Calculated density and mean nearest-neighbour distance of crystals that contain tin

The following table gives calculated values for 17 crystals that contain tin: the density and mean nearest-neighbour distance, obtained with CHGNet 0.3.0 in the chgnet package. The mean atomic mass is not a result of the calculations. It follows directly from the chemical formula.

```
crystal               mean atomic mass (u)  density (g/cm³)  mean nearest-neighbour distance (Å)
Si7Sn (I-42m)                         39.4             2.95                                 2.41
GeSnO4 (Pmn2_1)                       42.6             6.34                                 1.97
MnSnO3 (R-3)                          44.3             5.84                                 2.09
Sr3ZrSn2O9 (P4/mmm)                   49.0             5.72                                 2.23
SnO2 (Pccn)                           50.2             4.48                                 1.97
MgSn2O3 (P3m1)                        51.6             4.91                                 2.13
WSnO5 (Pmn2_1)                        54.6             6.22                                 1.91
Mg2Sn (antifluorite)                  55.8             3.51                                 2.95
SiSnSe2S2 (C2)                        61.5             3.67                                 2.26
SnS (zinc blende)                     75.4             3.73                                 2.79
Ge7Sn (Cm)                            78.4             5.14                                 2.52
SrMnSn (P4/nmm)                       87.1             5.11                                 3.01
HfSnSe4 (Cmmm)                       102.2             6.08                                 2.67
CuSn4 (Ccce)                         107.7             7.22                                 2.76
BaSn5 (P6/mmm)                       121.8             6.18                                 3.32
GdSn3 (Cu3Au type)                   128.3             8.12                                 3.34
AuPdSn2 (P-3m1)                      135.2            10.15                                 2.80
```

No crystal in the table has a mean nearest-neighbour distance above that of GdSn3, which is 3.34 Å, and none has one below that of WSnO5, which is 1.91 Å. Crystals with a larger mean nearest-neighbour distance tend to have a higher mean atomic mass as well, though not without exception. The trend does not hold for Si7Sn and WSnO5. Although Si7Sn has the larger mean nearest-neighbour distance, 2.41 Å compared with 1.91 Å, its mean atomic mass of 39.4 u is lower than that of WSnO5, 54.6 u.